The table below gives calculated values of the mean nearest-neighbour distance, surface energy, density of states near the Fermi level and work function for 6 films with (11-20) faces. All calculations used PW91 as implemented in SIESTA.

| crystal | crystal structure | film | mean nearest-neighbour distance (Å) | surface energy (J/m²) | DOS within 0.2 eV of the Fermi level (states/eV per atom) | work function (eV) |
|---|---|---|---|---|---|---|
| SiGe2Pb3(11-20) | P3m1 | 6.8 Å | 2.73 | 0.4 | 0.4 | 4.072 |
| Ti(11-20) | P6/mmm | 9.0 Å | 2.68 | 2.1 | 1.6 | 3.735 |
| Ti4PdSi(11-20) | P-6m2 | 4.5 Å | 2.61 | 1.9 | 1.9 | 3.541 |
| IrRu(11-20) | R-3m | 5.4 Å | 2.56 | 3.1 | 1.3 | 4.643 |
| CoCu(11-20) | WC type | 3.7 Å | 2.35 | 2.3 | 1.1 | 4.179 |
| Zr2CN(11-20) | R-3m | 4.9 Å | 2.26 | 3.2 | 0.4 | 2.919 |

In the present data, mean nearest-neighbour distance and density of states near the Fermi level vary largely independently of each other.